Calculated distance to the site's neighbours and change in volume per atom of point defects in crystals that contain zinc

For 12 point defects in crystals that contain zinc, the distance to the site's neighbours and change in volume per atom were obtained from PET-OMAD-S calculations carried out with UPET, and the results are collected in the following table.

\begin{tabular}{lrrrr}
\hline
crystal & crystal structure & defect & mean distance to neighbours (Å) & change in volume (\%) \\
\hline
InGaZnO4 & R3m & 6.25\% F & 2.1679 & 1.474 \\
Mg3Zn2O5 & I4/mmm & Cd-doped, cell of 50 atoms & 2.2508 & 1.708 \\
Zn2CdS3 & P3m1 & Cu-doped, cell of 36 atoms & 2.2531 & -2.180 \\
Li2ZnCdF6 & R3 & Pb-doped, cell of 40 atoms & 2.3390 & 7.390 \\
Zn3P2 & Ia-3 & S-doped, cell of 40 atoms & 2.5357 & 0.366 \\
MgZn2Te3 & Cm & 16.7\% Al & 2.6380 & -0.490 \\
ZnTe & zinc blende & Al-doped, cell of 32 atoms & 2.6393 & 0.367 \\
ZnHg2Te3 & Cm & Bi-doped, cell of 24 atoms & 2.7311 & 0.374 \\
ZnIr2B2 & I4/mmm & Mg-doped, cell of 25 atoms & 2.7562 & 0.963 \\
Zn2Al5 & C2/m & 10\% Ge & 2.8292 & 0.845 \\
NaZnAs & P4/nmm & 12.5\% Te, +2.25\% biaxial strain in the (001) plane & 2.8405 & 1.778 \\
LaZn & CsCl type & Al-doped, cell of 32 atoms & 3.1989 & 0.272 \\
\hline
\end{tabular}

Of all the entries, Al-doped LaZn shows the largest distance to the site's neighbours (3.1989 Å) and InGaZnO4 with 6.25% F the smallest (2.1679 Å). Knowing the distance to the site's neighbours of a crystal in the table gives little indication of its change in volume per atom.